## Point defects in crystals that contain selenium, outward shift of the neighbours and maximum shift of a host atom

Calculated outward shift of the neighbours and maximum shift of a host atom for 12 point defects in crystals that contain selenium (Stillinger-Weber, LAMMPS).

| crystal | crystal structure | defect | mean outward shift of neighbours (Å) | max. shift of a host atom (Å) |
|---|---|---|---|---|
| ZnCdSeS | P3m1 | Cd-on-Zn antisite (next to 1 S and 3 Se), cell of 32 atoms | 0.10 | 0.10 |
| Cd2SeS | P3m1 | Cd vacancy (next to 3 S and 1 Se), cell of 31 atoms | 0.02 | 0.04 |
| WSeS | – | Se-on-S antisite, sheet, cell of 36 atoms | 0.02 | 0.03 |
| Cd3SeS2 | Cm | Cd vacancy (site 5 of 6), cell of 35 atoms | 0.00 | 0.05 |
| Zn3HgSeS3 | P3m1 | S-on-Se antisite, cell of 32 atoms | -0.07 | 0.08 |
| Zn5Se2S3 | R3m | S-on-Se antisite (site 1 of 2), cell of 30 atoms | -0.07 | 0.09 |
| Zn2SeS | P-4m2 | S-on-Se antisite, cell of 32 atoms | -0.07 | 0.07 |
| Zn4Te2SeS | P-42m | S-on-Se antisite, cell of 32 atoms | -0.08 | 0.08 |
| ZnCd2SeS2 | I-4m2 | Se vacancy, cell of 29 atoms | -0.09 | 0.10 |
| Zn6SeS5 | Cm | Zn vacancy (site 4 of 6), cell of 23 atoms | -0.10 | 0.28 |
| ZnSe | R3m | Zn vacancy (site 2 of 4), cell of 31 atoms | -0.36 | 0.39 |
| ZnHgSe2 | P3m1 | Zn vacancy (site 3 of 3), cell of 35 atoms | -0.38 | 0.39 |

The largest outward shift of the neighbours in the table is that of the Cd-on-Zn antisite in ZnCdSeS (0.10 Å), the smallest that of the Zn vacancy in ZnHgSe2 (-0.38 Å). The outward shift of the neighbours broadly runs against the maximum shift of a host atom: a larger maximum shift of a host atom usually comes with a smaller outward shift of the neighbours. The trend fails for the Cd-on-Zn antisite in ZnCdSeS and the S-on-Se antisite in Zn2SeS. Although the maximum shift of a host atom of the Cd-on-Zn antisite in ZnCdSeS is larger (0.10 Å, against 0.07 Å), its outward shift of the neighbours is larger, at 0.10 Å against -0.07 Å. Taking only the 4 crystals that contain cadmium gives a mean outward shift of the neighbours of 0.01 Å. All other entries give -0.14 Å.